The values in this table were calculated, not taken from elsewhere: minimum optical phonon frequency, density and maximum zone-centre phonon frequency without LO shift for 9 crystals of space group Cm, from PET-OMAD-S runs in UPET. Unlike the other columns, the mean atomic mass came from the formula alone.

```
crystal         min. optical phonon at Γ (cm⁻¹)  mean atomic mass (u)  density (g/cm³)  max. phonon at Γ, no LO shift (cm⁻¹)
TiSi3C4                                     141                    23            3.685                               1186.83
InP2N3                                      148                    36            4.203                                978.87
Ga4InSb2As3                                  46                    86            5.509                                242.71
MgCd7Te5Se3                                  26                   105            5.533                                241.25
Zn3Cd3Te5S                                   28                   100            5.689                                262.89
ScGe2Sb3Te4Se4                              −85                    99            5.864                                242.77
YGa2InN4                                   −243                    50            7.057                                612.55
TaW2Si3Ge3                                  116                    95           10.852                                375.09
W5Mo2C7                                      95                    85           13.794                                676.62
```

The maximum zone-centre phonon frequency without LO shift ranged from 241.25 cm⁻¹ for MgCd7Te5Se3 up to 1186.83 cm⁻¹ for TiSi3C4. There was a general tendency for a higher mean atomic mass to go with a lower maximum zone-centre phonon frequency without LO shift. Zn3Cd3Te5S and Ga4InSb2As3 did not fit this. The mean atomic mass of Zn3Cd3Te5S was higher (100 u against 86 u), but its maximum zone-centre phonon frequency without LO shift was higher, 262.89 cm⁻¹ against 242.71 cm⁻¹. The 3 crystals that contain tellurium had a mean maximum zone-centre phonon frequency without LO shift of 248.97 cm⁻¹, against 678.78 cm⁻¹ for the rest. In the phonon table, a negative frequency stood for an imaginary one, which meant the structure was not stable in this form.